### Density, effective electron mass and minimum direct gap for a set of crystals of three elements

This entry records calculated density, effective electron mass and minimum direct gap for 7 crystals of three elements. All values were obtained with PBE as implemented in Quantum ESPRESSO 7.5.

| crystal | structure | density (g/cm³) | electron mass (mₑ) | minimum direct gap (eV) |
|---|---|---|---|---|
| CaMoO4 | I4_1/amd | 3.601 | 1.2 | 3.8 |
| TaTl3Se4 | I-43m | 7.044 | 1.0 | 2.3 |
| Rb2TeCl6 | Fm-3m | 2.874 | 0.7 | 2.8 |
| Ca4ZnO5 | I4/mmm | 3.807 | 0.5 | 2.7 |
| MgTiO3 | R3m | 3.304 | 0.5 | 3.2 |
| HfSnO4 | P-42_1m | 7.842 | 0.4 | 2.4 |
| MgHfO3 | I4/mcm | 6.710 | 0.3 | 2.1 |

On the whole, the minimum direct gap is smaller where the density is higher, though the tendency is not strict. Comparing CaMoO4 with Rb2TeCl6 gives a counterexample. The density is higher for CaMoO4 (3.601 g/cm³ against 2.874 g/cm³), while the minimum direct gap is larger (3.8 eV against 2.8 eV). The comparison of HfSnO4 with MgHfO3 gives one more exception. HfSnO4 has the higher density (7.842 g/cm³, against 6.710 g/cm³ for MgHfO3), while its minimum direct gap of 2.4 eV is nonetheless larger than the 2.1 eV found for MgHfO3. The highest density in the table belongs to HfSnO4, at 7.842 g/cm³. The lowest belongs to Rb2TeCl6, at 2.874 g/cm³.